Work function and density of states near the Fermi level for a set of films with (110) faces

This table summarises the work function and density of states near the Fermi level of 13 films with (110) faces. The values are not measured but were calculated with PBE in CP2K. These calculations start from structures that had already been relaxed with PBEsol.

| crystal | crystal structure | film | work function (eV) | DOS within 0.2 eV of the Fermi level (states/eV per atom) |
|---|---|---|---|---|
| NiMo(110) | – | 11 Å, Ni at the surface | 4.03 | 1.0 |
| TiAl2Ag(110) | P4/mmm | 6.1 Å | 4.17 | 0.9 |
| Hf2Al3Co5(110) | – | 10 Å, Hf at the surface | 4.07 | 0.8 |
| AlNi2Pt(110) | – | 8 Å, Pt at the surface | 5.14 | 0.8 |
| Li2ScAg2(110) | C2/m | 3.5 Å | 2.81 | 0.7 |
| Ni2AuSn(110) | Heusler | 6.5 Å | 4.86 | 0.6 |
| CoSi2(110) | – | 9 Å, Si at the surface | 4.90 | 0.5 |
| Mo5As4(110) | I4/m | 20.3 Å | 4.11 | 0.5 |
| AlCo(110) | CsCl type | 12.0 Å | 5.00 | 0.5 |
| CuAu(110) | P4/mmm | 12.0 Å | 5.00 | 0.4 |
| GaInSe2(110) | P4/mmm | 5.7 Å | 4.40 | 0.3 |
| Au(110) | fcc | 13.0 Å | 4.97 | 0.3 |
| HfC(110) | rock salt | 6.5 Å | 3.32 | 0.3 |

No clear relation between the work function and the density of states near the Fermi level is evident in this table. TiAl2Ag(110) and Mo5As4(110) have nearly the same work function, 4.17 eV and 4.11 eV, yet clearly different values of density of states near the Fermi level, 0.9 states/eV per atom and 0.5 states/eV per atom.